Crystals that contain iron compared by density of states near the Fermi level, net spin moment per atom and density

The density of states near the Fermi level, net spin moment per atom and density of 12 crystals that contain iron were calculated with LDA, using VASP, and are collected in the table.

| crystal | structure | DOS within 0.2 eV of the Fermi level (states/eV per atom) | net moment per atom (μB) | density (g/cm³) |
|---|---|---|---|---|
| Fe2Co | Cmmm | 0.832 | 2.169 | 8.93 |
| Fe4Co3Pd | Im-3m | 1.206 | 2.018 | 9.36 |
| FePt | P4/mmm | 0.772 | 1.513 | 15.96 |
| Fe2Ni3 | C2/m | 1.129 | 1.304 | 9.27 |
| SrHfFe2O6 | P4/mmm | 0.556 | 0.305 | 8.03 |
| VFeO4 | Cmmm | 0.745 | 0.235 | 5.32 |
| Ta2MnFe | P4/mmm | 0.720 | 0.150 | 14.51 |
| ScTa2Fe | P4/mmm | 1.046 | 0.134 | 11.90 |
| ZrTa2Fe | P4/mmm | 0.970 | 0.110 | 12.89 |
| AlFeBi2O6 | I4/m | 0.478 | 0.101 | 9.50 |
| La2AlFeO6 | Fm-3m | 0.435 | 0.100 | 7.25 |
| La2TiFeO6 | P4/mmm | 0.388 | 0.084 | 7.16 |

At 2.169 μB, the net spin moment per atom of Fe2Co is the largest in the table. That of La2TiFeO6, 0.084 μB, is the smallest. Crystals with a higher density of states near the Fermi level mostly have a larger net spin moment per atom as well. ZrTa2Fe and SrHfFe2O6 go against this: ZrTa2Fe has the higher density of states near the Fermi level (0.970 states/eV per atom against 0.556 states/eV per atom), yet its net spin moment per atom is smaller (0.110 μB against 0.305 μB). Splitting the table, the 5 crystals that contain oxygen average 0.165 μB in net spin moment per atom, while the others average 1.057 μB.

Densities from LDA are usually a little high, because the volumes it gives are slightly smaller than measured.